### Crystals of space group P1: lattice parameter b, formation energy and mean nearest-neighbour distance

The table lists the lattice parameter b, formation energy and mean nearest-neighbour distance of 15 crystals of space group P1, calculated with SevenNet-0+D3(BJ) in SevenNet 0.13.0.

```
crystal       b (Å)  formation energy (eV/atom)  mean nearest-neighbour distance (Å)
ZnCd3SeS3     7.888                       -0.68                                 2.45
ZnBe2Cd3Te6   7.510                       -0.33                                 2.53
TaNbO5        7.207                       -2.65                                 1.93
ZrHf2TiCl16   7.176                       -1.93                                 2.36
In4Te3S3      6.941                       -0.42                                 2.55
SbI3Cl3F5     6.354                       -1.25                                 2.13
Li4SiGe3O10   5.916                       -2.13                                 1.75
Mg4Zr2SiSnN8  5.881                       -1.10                                 1.97
Mg4Hf2SiSnN8  5.838                       -1.16                                 1.96
ZnBe2Cd3O6    5.649                       -1.59                                 1.83
Sb3As5O12     5.483                       -1.29                                 1.84
Cd4Si3GeN8    5.451                       -0.54                                 1.89
Al5Ga3N8      5.437                       -1.21                                 1.90
Mg4Si3GeN8    5.334                       -1.20                                 1.83
Si3GeN4O2     5.288                       -1.48                                 1.69
```

In4Te3S3 has the largest mean nearest-neighbour distance in the table, 2.55 Å, and Si3GeN4O2 has the smallest mean nearest-neighbour distance, 1.69 Å. Crystals with a larger lattice parameter b mostly have a larger mean nearest-neighbour distance as well. Li4SiGe3O10 and Al5Ga3N8 run counter to this tendency. The lattice parameter b of Li4SiGe3O10 (5.916 Å) exceeds that of Al5Ga3N8 (5.437 Å), whereas the mean nearest-neighbour distance of Li4SiGe3O10 (1.75 Å) is smaller than that of Al5Ga3N8 (1.90 Å). With a lattice parameter b of 7.207 Å for TaNbO5 and 7.176 Å for ZrHf2TiCl16, the two are close, yet their mean nearest-neighbour distances differ: 1.93 Å against 2.36 Å.